This table holds density, bulk modulus and Poisson's ratio of 9 crystals of space group P1, all worked out by calculation in MACE with MACE-MPA-0.

| crystal | density (g/cm³) | bulk modulus (GPa) | Poisson's ratio |
|---|---|---|---|
| Na7LiB4O10 | 2.40 | 46.45 | 0.326 |
| Si3GeN4O2 | 3.21 | 111.52 | 0.211 |
| Al2Ga4As3P3 | 4.05 | 80.85 | 0.293 |
| Cu4SiGeS6 | 4.15 | 72.04 | 0.319 |
| Y5In3O12 | 5.91 | 141.10 | 0.323 |
| Zr3HfTe2S2O4 | 6.87 | 113.93 | 0.363 |
| AlIn5WO12 | 6.92 | 156.30 | 0.329 |
| Co2NiCu3Ir2 | 12.60 | 196.25 | 0.323 |
| Ta5NbC2N | 13.78 | 277.19 | 0.331 |

Of the crystals listed, Ta5NbC2N has the highest bulk modulus (277.19 GPa). The lowest belongs to Na7LiB4O10 (46.45 GPa). As a rule, though with exceptions, a crystal with a higher bulk modulus here also has a higher density. One exception: Si3GeN4O2 has a higher bulk modulus than Cu4SiGeS6, 111.52 GPa against 72.04 GPa, but a lower density, 3.21 g/cm³ against 4.15 g/cm³. Some of these crystals exist only on paper. Calculations of this sort do not show whether they can all be made.